Density of states near the Fermi level and net spin moment per atom of films that contain copper

The table below lists the density of states near the Fermi level and net spin moment per atom of 10 films that contain copper, which I calculated with LDA in CP2K. The crystal structures were relaxed beforehand with PBEsol.

```
crystal	crystal structure	film	DOS within 0.2 eV of the Fermi level (states/eV per atom)	net moment per atom (μB)
TiAl2Cu3(100)	–	11 Å, Ti at the surface	0.96	0.00
Cu3SeO2(101)	–	8 Å, Se at the surface	0.55	0.00
Cu3SO2(101)	–	8 Å, S at the surface	0.54	0.00
NiCu(110)	CsCl type	7.9 Å	1.36	0.16
CoCu2Ag(11-20)	P3m1	3.9 Å	0.67	0.45
CoCu3(110)	P4/mmm	3.5 Å	0.68	0.47
CoCu2(001)	I4/mmm	5.5 Å	0.93	0.56
MnAl2Cu(110)	P4/mmm	5.9 Å	0.53	0.71
MnAlCdCu(110)	P4mm	8.0 Å	0.57	0.79
Mn2CuSn(100)	Ama2	4.3 Å	1.01	1.86
```

Taking only the 3 crystals that contain manganese, I get a mean net spin moment per atom of 1.12 μB, compared with 0.23 μB for all other entries. I see no clear relation between net spin moment per atom and density of states near the Fermi level in this table.